The table lists the band gap, electron affinity and ionisation energy of 9 films that contain tin, calculated with MS2 in VASP 6.6.1. The geometries come from an earlier relaxation with r2SCAN.

| crystal | crystal structure | film | band gap (eV) | electron affinity (eV) | ionisation energy (eV) |
|---|---|---|---|---|---|
| GeSnO4(001) | I4_1/a | 8.0 Å | 1.634 | 6.434 | 8.068 |
| HfSnO4(100) | Cmmm | 6.8 Å | 2.051 | 5.764 | 7.815 |
| SnO2(0001) | P3_221 | 10.4 Å | 2.067 | 5.474 | 7.542 |
| SnS2(110) | I-42d | 11.7 Å | 1.974 | 4.766 | 6.740 |
| HfSnS4(110) | Imma | 10.4 Å | 1.429 | 4.981 | 6.410 |
| Zn2SnO4(010) | Pbam | 14.6 Å | 1.545 | 4.716 | 6.261 |
| SiSn(11-20) | wurtzite | 4.2 Å, H-capped | 3.073 | 2.610 | 5.683 |
| Si2GeSn(11-20) | R3m | 10.3 Å, H-capped | 1.404 | 3.383 | 4.787 |
| GeSnSb2Te5(010) | Cm | 12.4 Å | 0.573 | 4.019 | 4.591 |

On the whole, the electron affinity and the ionisation energy rise together, with a larger electron affinity mostly matching a higher ionisation energy. The tendency does not hold for GeSnSb2Te5(010) and SiSn(11-20). Although GeSnSb2Te5(010) has a larger electron affinity, 4.019 eV compared with 2.610 eV, its ionisation energy of 4.591 eV is lower than the 5.683 eV of SiSn(11-20).

GeSnO4(001) shows the highest ionisation energy, 8.068 eV. At the other end, GeSnSb2Te5(010) has the lowest ionisation energy, 4.591 eV. The 4 crystals that contain oxygen have a mean ionisation energy of 7.421 eV, compared with 5.642 eV for the others.